### Crystals that contain magnesium: minimum optical phonon frequency and electronic permittivity

Here, 9 crystals that contain magnesium are listed with their minimum optical phonon frequency and electronic permittivity. Each value was computed with PBE in the unnamed code.

```
crystal     structure  min. optical phonon at Γ (cm⁻¹)  electronic relative permittivity
MgSe           P6_3mc                            19.68                              4.67
MgSe              R3m                            36.08                              4.67
Mg2ZnCdSe4         Pm                            41.90                              5.82
Mg3TeS2          P3m1                            46.99                              4.69
SrMgF4         Cmc2_1                            56.50                              2.15
MgCdS2           P3m1                            64.04                              4.91
SrMgH4         Cmc2_1                            81.31                              4.12
Ba3MgNb2O9      P-3m1                            90.03                              4.83
Mg2TiO4        spinel                           193.34                              3.79
```

The minimum optical phonon frequency does not show a clear connection to the electronic permittivity here. A mean electronic permittivity of 5.05 is found for the 3 crystals that contain selenium. The remaining crystals give a mean of 4.08. The table spans values of the electronic permittivity from 2.15 to 5.82. The top value is found for Mg2ZnCdSe4. The bottom value is found for SrMgF4.